Listed below are 9 sheets that contain selenium together with their minimum direct gap and mean nearest-neighbour distance, each obtained from a PBE+D3(BJ) calculation in GPAW 26.7.0.

```
crystal                        form  minimum direct gap (eV)  mean nearest-neighbour distance (Å)
Ga5InSe4S2                 2 layers                    1.587                                2.432
MoSe2       turned 180°, Se over Se                    1.552                                2.528
BiSbTeSe2      parallel, Se over Se                    0.941                                2.896
ZrTeSe                     2 layers                    0.558                                2.748
HfSe2       turned 180°, Se over Se                    0.972                                2.691
SbAsTeSe2                  3 layers                    0.320                                2.775
Bi2Se3      turned 180°, Se over Bi                    0.574                                2.899
In2SeS       turned 180°, S over Se                    1.382                                2.593
MoSeS           parallel, S over Mo                    1.107                                2.446
```

The mean nearest-neighbour distance ranges from 2.432 Å for Ga5InSe4S2 up to 2.899 Å for Bi2Se3. Crystals with a larger minimum direct gap tend, on the whole, to have a smaller mean nearest-neighbour distance. One departure from the trend involves BiSbTeSe2 and ZrTeSe. The minimum direct gap is 0.941 eV for BiSbTeSe2 and 0.558 eV for ZrTeSe, whereas the mean nearest-neighbour distance is 2.896 Å and 2.748 Å respectively, so the mean nearest-neighbour distance of BiSbTeSe2 is larger despite its larger minimum direct gap. Bi2Se3 and SbAsTeSe2 also run against the tendency, in that the larger minimum direct gap belongs to Bi2Se3 (0.574 eV, against 0.320 eV for SbAsTeSe2), while the mean nearest-neighbour distance of Bi2Se3, 2.899 Å, is larger than the 2.775 Å found for SbAsTeSe2.